## Crystals that contain copper: bulk modulus and Debye temperature

This table contains calculated values of bulk modulus and Debye temperature for 8 crystals that contain copper. The calculations used SevenNet-0 and were carried out in SevenNet 0.13.0.

| crystal | bulk modulus (GPa) | elastic Debye temperature (K) |
|---|---|---|
| CaCu2Se2 (P-3m1) | 60.4 | 193 |
| CuAg2Sn (Pm) | 83.5 | 152 |
| AlCuAg (half-Heusler) | 95.4 | 179 |
| Cu2AgAu (Pmm2) | 116.9 | 200 |
| CoCu (NiAs type) | 148.8 | 354 |
| CoNiCu2 (Imm2) | 154.8 | 368 |
| AlCuPd2 (Pmma) | 157.6 | 245 |
| Al2CuIr (P4/mmm) | 184.3 | 210 |

- Of all entries, Al2CuIr has the highest bulk modulus, 184.3 GPa, and CaCu2Se2 the lowest, 60.4 GPa.
- The data show a tendency for a higher Debye temperature to go with a higher bulk modulus.
- CoCu and Al2CuIr deviate from this tendency. CoCu has the higher Debye temperature of the two (354 K against 210 K), yet its bulk modulus is lower than that of Al2CuIr (148.8 GPa against 184.3 GPa).
- Averaged over the 3 crystals that contain silver, the bulk modulus is 98.6 GPa. Averaged over the rest, it is 141.2 GPa.